For 11 films with (010) faces that contain oxygen, the electron affinity, ionisation energy and minimum direct gap given below were obtained from PBEsol calculations carried out in CP2K. The calculations were performed on structures relaxed beforehand with PBE.

| crystal | crystal structure | film | electron affinity (eV) | ionisation energy (eV) | minimum direct gap (eV) |
|---|---|---|---|---|---|
| MgSn2O3(010) | P2_1/m | 6.0 Å | 3.12 | 4.57 | 1.64 |
| MgWO4(010) | P2/c | 17.3 Å | 3.72 | 7.11 | 3.45 |
| Ta2O5(010) | Cmmm | 6.6 Å | 3.86 | 5.67 | 2.94 |
| Zr3HfO8(010) | Immm | 10.4 Å | 4.49 | 7.07 | 2.68 |
| AlInO3(010) | Cc | 12.3 Å | 4.56 | 6.54 | 2.00 |
| HfTiO4(010) | Pc | 15.0 Å | 4.58 | 7.45 | 2.86 |
| SiO2(010) | Cc | 13.2 Å | 4.94 | 6.61 | 1.67 |
| SiGeO4(010) | Cc | 8.9 Å | 5.65 | 6.91 | 1.26 |
| SnSiO4(010) | Cmmm | 6.5 Å | 5.95 | 7.51 | 1.55 |
| HfSnO4(010) | Cmmm | 10.3 Å | 6.12 | 7.06 | 1.02 |
| HfGeO4(010) | Cmmm | 10.0 Å | 6.41 | 7.08 | 0.67 |

Electron affinity and minimum direct gap are negatively correlated in this set: crystals whose electron affinity is larger mostly have a smaller minimum direct gap. The trend does not hold for HfTiO4(010) and MgSn2O3(010). Although the electron affinity of HfTiO4(010), 4.58 eV, is larger than that of MgSn2O3(010), 3.12 eV, the minimum direct gap of HfTiO4(010) (2.86 eV) is larger than that of MgSn2O3(010) (1.64 eV).